**Computed minimum direct gap and electron affinity, films with (10-10) faces**

The table lists the minimum direct gap and electron affinity of 9 films with (10-10) faces, calculated with HSE06@PBE in GPAW 26.7.0. All crystal structures had first been relaxed with PBE.

```
crystal               crystal structure              film  minimum direct gap (eV)  electron affinity (eV)
Rb2SnF6(10-10)                    P-3m1             5.4 Å                     7.61                    1.43
Na2LiF3(10-10)                    P-3m1             8.2 Å                     7.29                    1.41
CsInI2(10-10)                     P-3m1            13.4 Å                     3.25                    2.47
ZnS(10-10)                       P6_3mc             7.8 Å                     1.99                    3.89
AlGa2In3As3P3(10-10)               P31m             6.2 Å                     1.91                    4.19
CdTe(10-10)                    wurtzite            16.2 Å                     1.69                    4.04
SiGe3(10-10)                     P6_3mc  10.4 Å, H-capped                     1.44                    3.38
Si5PbC6(10-10)                     P31m             4.8 Å                     1.25                    5.03
HgTe(10-10)                      P3_221             9.6 Å                     1.25                    3.93
```

As a tendency, the minimum direct gap is smaller where the electron affinity is larger. AlGa2In3As3P3(10-10) and SiGe3(10-10) go against it. Although the electron affinity of AlGa2In3As3P3(10-10) (4.19 eV) is larger than that of SiGe3(10-10) (3.38 eV), its minimum direct gap (1.91 eV) is larger than the 1.44 eV of SiGe3(10-10).